# Crystals of two elements and their minimum direct gaps

Calculations with FLEUR MaX-R8.1 at the PBEsol level have now been completed for 16 crystals of two elements, and the table gives their minimum direct gaps. Before these calculations, all structures were relaxed with LDA. The column of mean atomic masses follows from each formula and needs no calculation.

| crystal | minimum direct gap (eV) | mean atomic mass (u) |
|---|---|---|
| Al2O3 (C2/m) | 5.039 | 20.4 |
| Na2O (Pn-3m) | 0.702 | 20.7 |
| Na2S (antifluorite) | 2.607 | 26.0 |
| TiO2 (rutile) | 1.898 | 26.6 |
| MgS (wurtzite) | 3.446 | 28.2 |
| AlP (wurtzite) | 2.399 | 29.0 |
| KF (rock salt) | 6.610 | 29.0 |
| TiC (zinc blende) | 0.321 | 29.9 |
| SrF2 (fluorite) | 7.238 | 41.9 |
| Cu2O (Pn-3m) | 0.634 | 47.7 |
| SnO2 (P4_2/mnm) | 1.136 | 50.2 |
| SiGe (wurtzite) | 0.452 | 50.4 |
| Ta2O5 (Cmmm) | 2.768 | 63.1 |
| La2O3 (P-3m1) | 3.849 | 65.2 |
| La2S3 (Pnma) | 0.762 | 74.8 |
| Lu2O3 (P-3m1) | 4.147 | 79.6 |

As far as this table goes, knowing the minimum direct gap says little about the mean atomic mass. The largest minimum direct gap in the table belongs to SrF2, at 7.238 eV, and the smallest to TiC, at 0.321 eV.